Results for crystals that contain indium: elastic constant C11 and formation energy

The table lists elastic constant C11 and formation energy for 11 crystals that contain indium, calculated with MACE-MPA-0 in MACE.

| crystal | C11 (GPa) | formation energy (eV/atom) |
|---|---|---|
| SrAlInO4 (R3m) | 153 | -2.40 |
| ScInAg2O4 (P-3m1) | 164 | -1.80 |
| Sc3InO (Pm-3m) | 154 | -1.54 |
| Y2ScInN4 (R-3m) | 329 | -1.26 |
| ScInSe3 (P6_3/mmc) | 76 | -0.97 |
| InAgAsCl (R3m) | 55 | -0.38 |
| Ga3In4As5P2 (R3m) | 93 | -0.25 |
| In2SbAs (P-4m2) | 76 | -0.17 |
| GaIn3Au3Sb (R3m) | 64 | -0.11 |
| In5Sn (R32) | 34 | 0.01 |
| InAgSn2 (P-6m2) | 49 | 0.06 |

InAgSn2 has the highest formation energy (0.06 eV/atom), SrAlInO4 the lowest (-2.40 eV/atom). As a rule, though not without exceptions, a crystal with a higher elastic constant C11 has a lower formation energy.

Not every pair follows this. For Y2ScInN4 the elastic constant C11 is 329 GPa, for SrAlInO4 it is 153 GPa, yet the formation energy of Y2ScInN4, at -1.26 eV/atom, is higher than the -2.40 eV/atom of SrAlInO4. Likewise, In2SbAs has a higher elastic constant C11 than InAgAsCl (76 GPa against 55 GPa) while its formation energy (-0.17 eV/atom) is higher than that of InAgAsCl (-0.38 eV/atom). Averaged over the 3 crystals that contain oxygen, the formation energy is -1.91 eV/atom, against -0.38 eV/atom for the remaining ones.